# Crystals that contain scandium, calculated longitudinal speed of sound, minimum optical phonon frequency, Young's modulus and volume per atom

The following table gives longitudinal speed of sound, minimum optical phonon frequency, Young's modulus and volume per atom for 9 crystals that contain scandium. These are calculated values, obtained with CP2K 2026.2 at the PBE level.

| crystal | longitudinal speed of sound (km/s) | min. optical phonon at Γ (cm⁻¹) | Young's modulus (GPa) | volume per atom (Å³) |
|---|---|---|---|---|
| YSc2N3 (Immm) | 8.58 | 94 | 319 | 12.6 |
| Sc3In2N5 (I4/mmm) | 7.57 | 103 | 292 | 12.2 |
| Sc3AlSi (Pm-3m) | 6.69 | 58 | 99 | 24.6 |
| Sr2ScTaO6 (C2/m) | 6.41 | 52 | 198 | 13.4 |
| LaScO3 (P-6m2) | 6.11 | 85 | 88 | 19.0 |
| Sc3AlGe (Pm-3m) | 5.95 | -34 | 92 | 25.3 |
| NaScF4 (R-3m) | 5.63 | 120 | 75 | 12.7 |
| LuScF6 (P2/m) | 5.16 | -80 | 91 | 13.4 |
| SrScGeH (P-6m2) | 4.62 | 94 | 69 | 21.5 |

The data suggest that the Young's modulus is generally higher for crystals with a higher longitudinal speed of sound. Compare Sc3AlSi with Sr2ScTaO6: longitudinal speed of sound 6.69 km/s against 6.41 km/s, Young's modulus 99 GPa against 198 GPa. Here the higher longitudinal speed of sound comes with a lower Young's modulus, contrary to the tendency.

In the table of phonon frequencies, a negative value denotes an imaginary frequency. Where one appears, the structure is not stable in this form.